For 7 crystals of space group Fm-3m, the minimum direct gap and effective electron mass were calculated with GPAW at the PBE level. The results are given in the table. The crystal structures had been relaxed beforehand with r2SCAN. Unlike the other quantities, the mean atomic mass follows from the composition alone and was not obtained from the calculations.

| crystal | minimum direct gap (eV) | electron mass (mₑ) | mean atomic mass (u) |
|---|---|---|---|
| CsTlCl3 | 1.59 | 0.30 | 88.73 |
| Ba2ZrPbO6 | 2.39 | 0.38 | 66.91 |
| Rb2SnCl6 | 2.57 | 0.51 | 55.82 |
| LiTlCl3 | 1.45 | 0.27 | 63.53 |
| Cs2NaYF6 | 7.25 | 0.46 | 49.17 |
| Cs2NaYCl6 | 5.09 | 1.51 | 59.04 |
| NaTlCl3 | 1.46 | 0.27 | 66.74 |

A larger minimum direct gap is, in most cases, accompanied by a larger effective electron mass. A departure from this tendency is seen for Cs2NaYF6 and Rb2SnCl6. Although the minimum direct gap of Cs2NaYF6 (7.25 eV) is larger than that of Rb2SnCl6 (2.57 eV), its effective electron mass is smaller, at 0.46 mₑ against 0.51 mₑ. When the crystals are divided according to whether they contain thallium, mean effective electron masses of 0.28 mₑ (for the 3 that do) and 0.71 mₑ (for the others) are found.